## Crystals of space group Pmmm: calculated densities of states near the Fermi level

Listed below are 9 crystals of space group Pmmm together with their densities of states near the Fermi level, as calculated with PBEsol in VASP. Before these calculations, all structures were relaxed with PBE. Only the mean atomic mass is not a calculated quantity here. It is determined by the chemical formula.

```
crystal     DOS within 0.2 eV of the Fermi level (states/eV per atom)  mean atomic mass (u)
BaMgGa4                                                          0.45                 73.42
MnFeNi5Pt                                                        0.73                 74.92
NbCr3C4                                                          0.84                 37.12
BaCaGa4                                                          0.49                 76.05
Mn2HgSn                                                          0.82                107.29
ZrHfNb2N4                                                        0.45                 63.94
MnFePd5Pt                                                        0.78                104.75
Hg2Sn2TeS3                                                       0.31                107.80
Ti2TaVSi4                                                        0.55                 55.00
```

The density of states near the Fermi level is highest for NbCr3C4 (0.84 states/eV per atom) and lowest for Hg2Sn2TeS3 (0.31 states/eV per atom). The density of states near the Fermi level does not follow the mean atomic mass in any recognisable way across this set.